**Progress table: density, minimum direct gap and volume per atom of crystals of four elements**

This report covers 17 crystals of four elements. For each of them I calculated the density, minimum direct gap and volume per atom with PBEsol in GPAW 26.7.0, and the table gives the values.

| crystal | structure | density (g/cm³) | minimum direct gap (eV) | volume per atom (Å³) |
|---|---|---|---|---|
| ZrSi2GeO8 | C2/m | 5.09 | 3.0 | 9.464 |
| BaSrTi2O6 | Fm-3m | 5.65 | 1.8 | 12.255 |
| Na4TiSiF12 | R-3m | 2.91 | 5.1 | 12.533 |
| Ca2ScTaO6 | Fm-3m | 5.23 | 3.1 | 12.765 |
| Ba2ZnTeO6 | Fm-3m | 7.01 | 0.8 | 13.360 |
| HfSnPb2O6 | Fm-3m | 9.77 | 2.5 | 13.720 |
| Ca2TaBiO6 | C2/m | 6.80 | 2.4 | 13.821 |
| Ca2BiSbO6 | C2/m | 6.07 | 2.8 | 13.861 |
| BaCaZr2O6 | Cmmm | 5.44 | 3.3 | 13.911 |
| Ba2LaTaO6 | R-3 | 7.18 | 3.8 | 15.980 |
| NaAg2PS4 | I-42m | 3.80 | 1.9 | 21.722 |
| AlAgSeS | I2_12_12_1 | 4.58 | 1.5 | 22.309 |
| Lu4Cu4Se7S | Imm2 | 6.48 | 1.3 | 24.650 |
| CaZnHgS3 | P3m1 | 4.50 | 0.8 | 24.751 |
| Sc4AlGaAs6 | P3m1 | 3.86 | 0.9 | 26.060 |
| Zn2Hg3Pb3Se8 | Cmm2 | 6.78 | 0.8 | 30.407 |
| Cd2Pb2Te3Se | P3m1 | 6.09 | 1.4 | 37.496 |

Among these results, Na4TiSiF12 has the lowest density (2.91 g/cm³) and HfSnPb2O6 the highest density (9.77 g/cm³). The values of minimum direct gap do not follow the density in any obvious way. For the 3 entries that contain lead, I get a mean density of 7.55 g/cm³. The other crystals give a mean of 5.33 g/cm³.